# Calculated transverse speed of sound and shear modulus of crystals that contain magnesium

Each row of the table is one of 20 crystals that contain magnesium. The transverse speed of sound and shear modulus are given for each. The calculations used PBEsol and were run in the unnamed plane-wave code.

```
crystal,structure,transverse speed of sound (km/s),shear modulus (GPa)
MgZrN2,P3m1,3.72,65.5
Mg2PtSn,P6_3/mmc,2.18,37.0
MgIn3,Cu3Au type,1.21,9.4
Mg2GaAgTe4,I-42m,1.69,13.8
MgZnCd2S4,P3m1,2.21,19.7
MgPb3Te2Se2,R3m,1.83,25.4
Mg3Te2Se,I-4m2,1.84,12.4
Mg2ZnHgTe2S2,Fmm2,1.84,16.6
Mg2Si2As3P,C2,2.92,28.1
ThMg2,cubic Laves,1.79,19.7
MgTiSe3,R-3,2.39,27.2
Mg2Zn3SeS4,I-4m2,2.60,24.1
Mg2TaPt3,P4/mmm,2.41,84.1
MgSn2Sb2,R-3m,2.00,24.3
Mg6Se5S,C2/m,3.37,45.7
Ca2Mg4Te5S,C2/m,2.53,28.8
Mg4BeCdTe6,Cm,1.80,14.0
Mg3ZnAg2,P6_3/mmc,2.15,24.3
Mg2Zn2TeS3,P3m1,2.34,19.9
MgZn4S2O3,Cm,2.79,35.5
```

Which crystal has the highest shear modulus? It is Mg2TaPt3, at 84.1 GPa. The lowest belongs to MgIn3, at 9.4 GPa. A rough rule holds in this set. A higher transverse speed of sound tends to come with a higher shear modulus. Treat it as a tendency only. The trend does not hold for every pair. Compare Mg2Zn3SeS4 with Mg2PtSn. The transverse speed of sound of Mg2Zn3SeS4 is 2.60 km/s, that of Mg2PtSn is 2.18 km/s. But the shear modulus of Mg2Zn3SeS4 is lower, at 24.1 GPa against 37.0 GPa. We see the same kind of exception for MgZnCd2S4 and MgPb3Te2Se2. The transverse speed of sound is higher for MgZnCd2S4 (2.21 km/s) than for MgPb3Te2Se2 (1.83 km/s). The shear modulus does not follow. It is lower for MgZnCd2S4 (19.7 GPa) than for MgPb3Te2Se2 (25.4 GPa). A similar transverse speed of sound does not mean a similar shear modulus. MgTiSe3 and Mg2TaPt3 show this. The transverse speed of sound is 2.39 km/s against 2.41 km/s, but the shear modulus is 27.2 GPa against 84.1 GPa.